# Results for single layers: density of states near the Fermi level, band gap and mean nearest-neighbour distance

This table holds calculated values of density of states near the Fermi level, band gap and mean nearest-neighbour distance for 8 single layers. The calculations used RPBE and were run in GPAW 26.7.0.

| crystal | DOS within 0.2 eV of the Fermi level (states/eV per atom) | band gap (eV) | mean nearest-neighbour distance (Å) |
|---|---|---|---|
| Re2SeS3 | 0.302 | 0.00 | 2.429 |
| ReMoTe4 | 0.367 | 0.00 | 2.713 |
| SnTeS | 0.400 | 0.00 | 2.772 |
| TiTeS | 0.446 | 0.00 | 2.561 |
| TiTe2 | 0.459 | 0.00 | 2.802 |
| ReMoSe4 | 0.523 | 0.00 | 2.534 |
| ReMoS4 | 0.595 | 0.00 | 2.404 |
| ReTe2 | 0.658 | 0.00 | 2.715 |

Knowing the mean nearest-neighbour distance of a crystal here says little about its density of states near the Fermi level. ReMoTe4 and ReTe2 have nearly the same mean nearest-neighbour distance, 2.713 Å and 2.715 Å, but clearly different densities of states near the Fermi level, 0.367 states/eV per atom and 0.658 states/eV per atom. TiTe2 reaches the largest mean nearest-neighbour distance in the table (2.802 Å), while ReMoS4 has the smallest (2.404 Å).